**Overview of crystals that contain chromium with calculated degree of spin polarisation near the Fermi level and maximum atomic spin moment**

This table gives calculated values, not measured ones: the degree of spin polarisation near the Fermi level and maximum atomic spin moment of 7 crystals that contain chromium, obtained with r2SCAN in Quantum ESPRESSO. The crystal structures come from a prior relaxation with PBEsol.

| crystal | structure | degree of spin polarisation (%) | max. spin moment of an atom (μB) |
|---|---|---|---|
| CsCrCl3 | P6_3/mmc | 100.00 | 3.533 |
| CrP | rock salt | 70.29 | 2.890 |
| CrP | zinc blende | 92.36 | 2.857 |
| LaCrSi | P4/nmm | 10.07 | 2.785 |
| CrP | P6_3/mmc | 58.77 | 2.718 |
| TaNbCrN3 | P3m1 | 12.73 | 2.342 |
| CrFeB2 | Pmc2_1 | 22.77 | 2.164 |

In general, the degree of spin polarisation near the Fermi level rises with the maximum atomic spin moment, although not in every case. The tendency does not hold between LaCrSi and CrFeB2: the maximum atomic spin moment is 2.785 μB for LaCrSi and 2.164 μB for CrFeB2, but the degree of spin polarisation near the Fermi level is 10.07 % for LaCrSi and 22.77 % for CrFeB2, so LaCrSi has the lower degree of spin polarisation near the Fermi level.